### Surface energy and net spin moment per atom of films that contain cobalt

Using GPAW 26.7.0 with PBE, we calculated the surface energy and net spin moment per atom for 8 films that contain cobalt. The table shows what came out.

| crystal | crystal structure | film | surface energy (J/m²) | net moment per atom (μB) |
|---|---|---|---|---|
| Co3Ag(111) | Cu3Au type | 6.4 Å | 1.424 | 1.3 |
| AlCoCu(11-20) | P3m1 | 4.0 Å | 1.779 | 0.5 |
| Co2Rh(10-10) | CdI2 type | 9.0 Å | 2.234 | 1.4 |
| CaCo2P2(100) | I4/mmm | 7.7 Å | 1.239 | 0.0 |
| CoNiPt(100) | Imm2 | 6.6 Å | 2.102 | 1.0 |
| CoAs(010) | Pnma | 5.2 Å | 1.300 | 0.2 |
| CoNiF4(010) | Cmmm | 10.0 Å | 0.470 | 0.8 |
| CoRh(11-20) | R-3m | 5.3 Å | 2.186 | 1.4 |

On the whole, the net spin moment per atom goes up with the surface energy: where the surface energy is higher, the net spin moment per atom tends to be larger too. CoAs(010) and CoNiF4(010) go against this. Although CoAs(010) has the higher surface energy of the two, 1.300 J/m² against 0.470 J/m², its net spin moment per atom is smaller, 0.2 μB against 0.8 μB.